**Net spin moment per atom and formation energy of crystals that contain palladium: calculated values**

This exercise uses calculated data for 9 crystals that contain palladium. The table gives net spin moment per atom and formation energy, obtained with PBEsol in GPAW 26.7.0. The calculations do not produce the mean atomic mass. That value is fixed by the composition of each crystal.

\begin{tabular}{lrrrr}
\hline
crystal & structure & net moment per atom (μB) & formation energy (eV/atom) & mean atomic mass (u) \\
\hline
MnPd & WC type & 2.1 & 0.12 & 80.68 \\
Fe3Pd4Pt & Pmmm & 1.3 & -0.06 & 98.54 \\
Fe2Co2Ni2PdPt & Pmmm & 1.4 & -0.07 & 81.06 \\
Mn2FeNi4Pd & P-4m2 & 1.5 & 0.02 & 63.36 \\
Fe2CoPdB2 & Pma2 & 0.8 & -0.20 & 49.78 \\
CoPd & NiAs type & 1.1 & 0.11 & 82.68 \\
Co6Pd2SiGe3 & P3m1 & 0.1 & -0.25 & 67.70 \\
MnPdS2 & Pmm2 & 0.9 & -0.34 & 56.37 \\
FeCo2Pd & P4/mmm & 1.6 & 0.03 & 70.03 \\
\hline
\end{tabular}

Of all the crystals, MnPd has the largest net spin moment per atom, with 2.1 μB. At the other end stands Co6Pd2SiGe3, with 0.1 μB. Next we compare the formation energy with the net spin moment per atom. Crystals with a higher formation energy mostly have a larger net spin moment per atom as well. An exception to the trend: CoPd has a higher formation energy than Fe2Co2Ni2PdPt (0.11 eV/atom against -0.07 eV/atom), but a smaller net spin moment per atom (1.1 μB against 1.4 μB).